### On the Young's modulus and bulk modulus of crystals that contain strontium

Collected below are the Young's modulus and bulk modulus of 9 crystals that contain strontium, obtained from MACE-MPA-0 calculations carried out with MACE 0.3.16.

| crystal | structure | Young's modulus (GPa) | bulk modulus (GPa) |
|---|---|---|---|
| BaSrAl2As2 | Pm | 52 | 43 |
| SrCuSeO | Cmcm | 68 | 53 |
| SrAl2 | cubic Laves | 84 | 47 |
| SrZnSO | Cmcm | 87 | 59 |
| BaSr5O6 | P-62m | 99 | 73 |
| Sr2ZrHfP4 | Imma | 121 | 79 |
| Sr2MgWO6 | Fm-3m | 197 | 129 |
| Sr4HfTiNb2O12 | I4/mmm | 223 | 168 |
| BaSrGe2O6 | Fm-3m | 272 | 162 |

Of the crystals listed, BaSrGe2O6 has the highest Young's modulus, at 272 GPa, and BaSrAl2As2 the lowest, at 52 GPa. A higher Young's modulus generally goes along with a higher bulk modulus in this table. A comparison of SrAl2 with SrCuSeO runs the other way. With 84 GPa against 68 GPa, the Young's modulus of SrAl2 is higher, while its bulk modulus, 47 GPa against 53 GPa, is lower. Averaged over the 6 crystals that contain oxygen, the Young's modulus is 158 GPa, whereas the others average 86 GPa.